Young's modulus, transverse speed of sound and longitudinal speed of sound across crystals that contain cadmium

The table lists 11 crystals that contain cadmium with their Young's modulus, transverse speed of sound and longitudinal speed of sound. All values come from r2SCAN calculations run in VASP.

```
crystal,Young's modulus (GPa),transverse speed of sound (km/s),longitudinal speed of sound (km/s)
CdAu (WC type),50.5,1.160,2.8
CsCdBr3 (cubic perovskite),37.0,1.740,3.2
Cd2TeSe (P3m1),38.3,1.588,3.4
CdAg (WC type),64.1,1.556,3.4
CdPt3 (Cu3Au type),158.4,1.791,4.0
Cd4SeS3 (P-43m),45.3,1.833,4.0
CdPd (P4/mmm),113.2,1.978,4.2
In2CdSnAs3P (Cm),74.4,2.318,4.3
GaInCdSiAs4 (I-4),92.3,2.632,4.7
Cd2GeSnAsP3 (P1),85.5,2.600,4.7
CdSnP2 (I-42d),82.0,2.581,4.8
```

The longitudinal speed of sound and the transverse speed of sound tend to move together. A higher longitudinal speed of sound usually comes with a higher transverse speed of sound. There can be exceptions. CdAg and CsCdBr3 break the pattern. The longitudinal speed of sound of CdAg is higher: 3.4 km/s against 3.2 km/s. But its transverse speed of sound is lower: 1.556 km/s against 1.740 km/s. GaInCdSiAs4 has the highest transverse speed of sound here, 2.632 km/s. CdAu has the lowest, 1.160 km/s.